Table of volume per atom, Drude plasma energy and density for crystals that contain nitrogen

The table lists volume per atom, Drude plasma energy and density for 7 crystals that contain nitrogen, calculated with PBEsol in SIESTA.

| crystal | volume per atom (Å³) | Drude plasma energy (eV) | density (g/cm³) |
|---|---|---|---|
| Mg2InN (R-3m) | 17.0 | 5.0 | 4.3 |
| LaN2 (I4/mmm) | 14.2 | 5.7 | 6.5 |
| HfN (rock salt) | 11.4 | 9.4 | 14.0 |
| Ti2N (R-3m) | 12.2 | 4.4 | 5.0 |
| InCd2N (R-3m) | 18.4 | 5.1 | 8.0 |
| Ca2N (R-3m) | 22.9 | 2.8 | 2.3 |
| ZrN (rock salt) | 11.9 | 9.0 | 7.4 |

HfN has the highest Drude plasma energy at 9.4 eV. Ca2N has the lowest Drude plasma energy at 2.8 eV. Crystals with a higher density mostly have a higher Drude plasma energy, with some exceptions. Ti2N and Mg2InN go against this: Ti2N has the higher density (5.0 g/cm³ against 4.3 g/cm³) but the lower Drude plasma energy (4.4 eV against 5.0 eV).